### Calculated distance to the site's neighbours, change in volume per atom and gap between filled and empty levels of point defects in crystals that contain tungsten

The table lists the distance to the site's neighbours, change in volume per atom and gap between filled and empty levels of 8 point defects in crystals that contain tungsten. All values were calculated with PBE in VASP 6.6.1.

```
crystal     crystal structure                                                              defect  mean distance to neighbours (Å)  change in volume (%)  gap between filled and empty levels (eV)
CaWO4                  I4_1/a                                          Mo-doped, cell of 24 atoms                           1.7894                -0.123                                      3.64
WTeO6                     R-3  Mo-doped, +1% biaxial strain in the (0001) plane, cell of 32 atoms                           1.9112                -0.056                                      1.44
WSn2                   P6_222                                                            5.56% Sb                           2.9892                 0.507                                      0.00
W2MoSi4Ge2                 C2                                          As-doped, cell of 27 atoms                           2.7201                 1.259                                      0.00
Li2ZrWO6                   R3                                                             16.7% N                           2.2289                 1.999                                      0.00
WSBr                    F-43m                                                              25% Te                           2.8205                 2.562                                      0.00
ZnCdW2O8                   P2                                                             12.5% N                           2.2333                 3.205                                      0.73
TiWBi2O8                   C2                                                             6.25% N                           1.9825                 3.535                                      0.84
```

- The 5 crystals that contain oxygen have a mean gap between filled and empty levels of 1.33 eV. The remaining crystals average 0.00 eV.
- The data show a tendency for the gap between filled and empty levels and the distance to the site's neighbours to move in opposite directions. A crystal with a larger gap between filled and empty levels mostly has a smaller distance to the site's neighbours.
- One exception concerns ZnCdW2O8 with 12.5% N and Li2ZrWO6 with 16.7% N. Of the two, ZnCdW2O8 with 12.5% N has the larger gap between filled and empty levels, at 0.73 eV compared with 0.00 eV. Its distance to the site's neighbours of 2.2333 Å is nevertheless larger than the 2.2289 Å found for Li2ZrWO6 with 16.7% N.